Calculated elastic constant C33, minimum direct gap, Debye temperature and volume per atom of crystals of two elements

Here we look at 8 crystals of two elements. For each one, the table gives the elastic constant C33, minimum direct gap, Debye temperature and volume per atom, calculated with PBEsol+D3(BJ) using SIESTA.

| crystal | structure | C33 (GPa) | minimum direct gap (eV) | elastic Debye temperature (K) | volume per atom (Å³) |
|---|---|---|---|---|---|
| CdTe | wurtzite | 73 | 0.91 | 145.8 | 33.2 |
| ZnTe | wurtzite | 97 | 1.48 | 205.1 | 27.8 |
| In2O3 | R-3c | 192 | 1.08 | 414.9 | 12.8 |
| GaP | wurtzite | 188 | 1.37 | 426.2 | 20.0 |
| GeO2 | rutile | 498 | 1.08 | 519.2 | 9.6 |
| GaN | wurtzite | 373 | 1.99 | 598.0 | 11.3 |
| Al2O3 | R-3c | 466 | 6.12 | 1019.7 | 8.5 |
| SiC | wurtzite | 556 | 3.86 | 1141.1 | 10.3 |

The highest Debye temperature belongs to SiC (1141.1 K), and the lowest to CdTe (145.8 K). Crystals with a higher elastic constant C33 mostly have a higher Debye temperature as well. In2O3 and GaP go against this. With 192 GPa, In2O3 has the higher elastic constant C33 (for GaP it is 188 GPa), but the Debye temperature of In2O3, 414.9 K, is lower than that of GaP, 426.2 K.